Comparing crystals of four elements by mean nearest-neighbour distance, effective electron mass and effective hole mass

Using VASP and PBE, we calculated the mean nearest-neighbour distance, effective electron mass and effective hole mass for 9 crystals of four elements, and the table shows the results.

```
crystal     structure  mean nearest-neighbour distance (Å)  electron mass (mₑ)  hole mass (mₑ)
AlGa4InN6        P3m1                               1.9648                0.15            0.57
Sc4AlInN6          Cm                               2.2044                0.39            0.45
KLi6BiO6         R-3m                               2.0584                0.50            1.73
Mg4GeSnO8        P3m1                               1.9256                0.36            5.00
K2CuBiI6        Fm-3m                               3.1394                0.20            0.34
VBi2PO8           I-4                               1.7830                2.19            1.11
Zn5CdSe2S4       P3m1                               2.3877                0.13            0.34
Cs2GePbI6      P4/mmm                               3.3021                0.18            0.12
Ba3HfTi2O9       Cmmm                               2.1776                0.68            1.22
```

There is a clear tendency here for a larger effective hole mass to come with a smaller mean nearest-neighbour distance. Compare KLi6BiO6 with VBi2PO8. KLi6BiO6 has a larger effective hole mass, 1.73 mₑ against 1.11 mₑ, and still its mean nearest-neighbour distance, at 2.0584 Å, is larger than that of VBi2PO8, at 1.7830 Å. Of all the crystals here, Cs2GePbI6 has the largest mean nearest-neighbour distance (3.3021 Å) and VBi2PO8 the smallest (1.7830 Å).